# Calculated mean nearest-neighbour distance, electronic permittivity, Debye temperature and bulk modulus of crystals of space group P1

The table lists the mean nearest-neighbour distance, electronic permittivity, Debye temperature and bulk modulus of 11 crystals of space group P1, calculated with PBEsol in the unnamed plane-wave code.

| crystal | mean nearest-neighbour distance (Å) | electronic relative permittivity | elastic Debye temperature (K) | bulk modulus (GPa) |
|---|---|---|---|---|
| ScGaSiGeO7 | 1.75 | 3.7 | 561 | 148.0 |
| AlGa3In2N6 | 1.96 | 6.4 | 542 | 171.8 |
| Al2Ga4As3P3 | 2.38 | 10.8 | 393 | 77.6 |
| Al3Ga3As4P2 | 2.39 | 10.7 | 385 | 75.8 |
| KNaLi6Pb2O8 | 2.02 | 4.0 | 361 | 62.6 |
| Na2H6SeSO10 | 1.35 | 2.3 | 333 | 25.1 |
| TiSiGeSnO8 | 1.72 | 2.8 | 254 | 10.6 |
| Zn3Be2CdTe6 | 2.51 | 8.5 | 237 | 51.3 |
| ZnBe2Cd3Te6 | 2.54 | 8.5 | 209 | 47.7 |
| MgGa2Te3Se | 2.54 | 8.8 | 192 | 30.1 |
| GeSn3Se2S6 | 2.36 | 6.4 | 158 | 14.1 |

Most crystals with a higher electronic permittivity also show a larger mean nearest-neighbour distance. Al2Ga4As3P3 has a higher electronic permittivity than ZnBe2Cd3Te6, 10.8 against 8.5. Its mean nearest-neighbour distance is nevertheless smaller, 2.38 Å against 2.54 Å. Averaged over the 4 crystals that contain oxygen, the electronic permittivity is 3.2. The remaining crystals average 8.6.